Ionisation energy, minimum direct gap and electron affinity of films with (100) faces

For 8 films with (100) faces, the table gives the ionisation energy, minimum direct gap and electron affinity as calculated with TASK in VASP. Structures were not relaxed with the method used here but earlier, with HSE06.

```
crystal           crystal structure    film  ionisation energy (eV)  minimum direct gap (eV)  electron affinity (eV)
TaNO(100)                    P2_1/c  14.7 Å                    6.88                      2.5                    4.41
SrAlGaSe4(100)               P4/nbm   3.8 Å                    6.12                      3.7                    2.45
CdHgS2(100)                  Pna2_1   3.6 Å                    5.63                      2.3                    3.29
Cd4HgTe4Se(100)                Imm2   9.1 Å                    5.56                      2.1                    3.43
InAlN2(100)                  Pna2_1   8.6 Å                    5.21                      2.2                    3.13
K2S3(100)                    Cmc2_1  14.3 Å                    4.71                      2.4                    2.36
MgSn2Pb2Se5(100)               Imm2   8.3 Å                    4.45                      1.9                    2.59
SrZnAsF(100)                 P4/nmm   8.1 Å                    3.50                      2.1                    1.40
```

SrAlGaSe4(100) has the largest minimum direct gap in the table, 3.7 eV, and MgSn2Pb2Se5(100) the smallest, 1.9 eV. A higher ionisation energy mostly goes with a larger minimum direct gap in this table. Against this tendency, Cd4HgTe4Se(100) has a higher ionisation energy than K2S3(100) (5.56 eV against 4.71 eV) and still a smaller minimum direct gap (2.1 eV against 2.4 eV).